The table covers 11 crystals of space group P3m1. Each row gives the Young's modulus and minimum direct gap as calculated with optB88-vdW in CP2K.

| crystal | Young's modulus (GPa) | minimum direct gap (eV) |
|---|---|---|
| BaIBr | 14.00 | 3.850 |
| SrIBr | 18.59 | 3.914 |
| SnIBr | 19.20 | 1.946 |
| Ge3I5Br | 22.20 | 1.670 |
| CdIBr | 23.24 | 2.033 |
| GeIBr | 25.49 | 2.184 |
| WMoSe2S2 | 87.25 | 1.329 |
| ScInN2 | 125.01 | 1.355 |
| Al3BAs2P2 | 125.04 | 0.644 |
| YAlInN3 | 189.59 | 1.867 |
| YScAlN3 | 272.45 | 1.548 |

The Young's modulus and the minimum direct gap tend to move in opposite directions in this table. YAlInN3 and WMoSe2S2 go against this: the Young's modulus of YAlInN3 is higher (189.59 GPa against 87.25 GPa), yet its minimum direct gap is larger (1.867 eV against 1.329 eV).

Al3BAs2P2 sits at the low end with a minimum direct gap of 0.644 eV, and SrIBr at the high end with 3.914 eV. Split the table into the 6 crystals that contain bromine and the others: the mean minimum direct gap is 2.599 eV for the first group and 1.349 eV for the second.